Shear modulus, bulk modulus and transverse speed of sound for a set of crystals that contain silicon

Below are 14 crystals that contain silicon. Their shear modulus, bulk modulus and transverse speed of sound come from LDA calculations run in VASP 6.6.1.

```
crystal,structure,shear modulus (GPa),bulk modulus (GPa),transverse speed of sound (km/s)
Co3NiSi2,P2_1/m,114.12,261,3.78
NiRuSi2,P2_1,106.74,241,3.75
PtIrSi2,Pmn2_1,108.53,230,2.91
TaSi2C3,I-4m2,83.10,218,3.55
Si7PbC8,P3m1,158.17,206,5.80
PdPt3Si4,Pm,77.54,197,2.61
SiSnC2,P-4m2,126.34,182,4.75
HfMoSi2,Pmm2,75.57,175,2.92
SiSn3C4,P-43m,105.70,162,4.07
CaHfSi2,Amm2,69.85,105,3.38
Si3Ge,R-3m,60.70,90,4.35
SiGe2,Pmn2_1,56.97,81,3.56
SiSn,wurtzite,39.52,65,2.92
Mg6SiTe2C,Fm-3m,35.56,60,3.15
```

As a tendency, the crystals with the higher bulk moduli are also those with the higher shear moduli, with some exceptions. Compare NiRuSi2 and Si7PbC8: the bulk modulus is 241 GPa for NiRuSi2 and 206 GPa for Si7PbC8, while the shear modulus is 106.74 GPa and 158.17 GPa. So here the higher bulk modulus goes with the lower shear modulus. The shear modulus is highest for Si7PbC8 (158.17 GPa) and lowest for Mg6SiTe2C (35.56 GPa).